## Elastic constant C13, Grüneisen parameter and basal-plane thermal expansion coefficient at 300 K for a set of crystals of space group P3m1

We report calculated elastic constant C13, Grüneisen parameter and basal-plane thermal expansion coefficient at 300 K for 9 crystals of space group P3m1. Calculations used PBEsol in VASP 6.6.1.

```
crystal	C13 (GPa)	Grüneisen parameter at 300 K	basal-plane thermal expansion coefficient at 300 K (×10⁻⁶/K)
Si3C	92.02	-0.13	-6.0
MgHgSe2	34.75	0.21	2.5
HgCdTe2	27.56	0.51	4.4
In3AsP2	35.62	0.57	4.3
GaIn2P3	39.32	0.60	4.7
In3P2N	49.54	0.68	6.2
In2PN	56.73	0.74	6.1
GaAlN2	97.60	0.79	3.5
Ga2BSb3	31.74	0.84	7.1
```

In most cases the Grüneisen parameter is larger where the basal-plane thermal expansion coefficient at 300 K is larger. Compared with GaAlN2, GaIn2P3 has a larger basal-plane thermal expansion coefficient at 300 K (4.7 ×10⁻⁶/K against 3.5 ×10⁻⁶/K), while its Grüneisen parameter is smaller (0.60 against 0.79). Among the listed crystals, Grüneisen parameter is largest for Ga2BSb3 (0.84) and smallest for Si3C (-0.13). Mean Grüneisen parameter: 0.74 for the 3 crystals that contain gallium, 0.43 for the rest.